### Calculated elastic constant C12, elastic constant C13, formation energy and elastic constant C11 for crystals of two elements

Below are the elastic constant C12, elastic constant C13, formation energy and elastic constant C11 of 10 crystals of two elements. All values were calculated with PET-OMAD-S using UPET.

```
crystal  structure  C12 (GPa)  C13 (GPa)  formation energy (eV/atom)  C11 (GPa)
W3Mo4          R3m        205        211                        0.00        411
Ta3Ge5      P4/mmm        200        133                        0.13        109
Ta5C6     P6_3/mcm        122        173                       -0.22        455
TaSi2       P6_222         71        103                       -0.58        339
AlSb     NiAs type         66         46                        0.02         94
Ga4Ag3      I4/mmm         61         67                        0.01         95
Bi4Sb       I4/mmm         57         56                        0.09         65
Ge2Pb        P-3m1         33         28                        0.20         75
La8Se        P-62m         26         29                       -0.46         28
SrMg2     P6_3/mmc         17         14                       -0.11         42
```

Where the elastic constant C12 is higher, the elastic constant C11 tends to be higher too. One exception is W3Mo4: its elastic constant C12 is higher than that of Ta5C6 (205 GPa against 122 GPa), yet its elastic constant C11 is lower (411 GPa against 455 GPa). Of the crystals in the table, 3 contain tantalum. Their mean elastic constant C11 is 301 GPa, while the remaining ones average 116 GPa.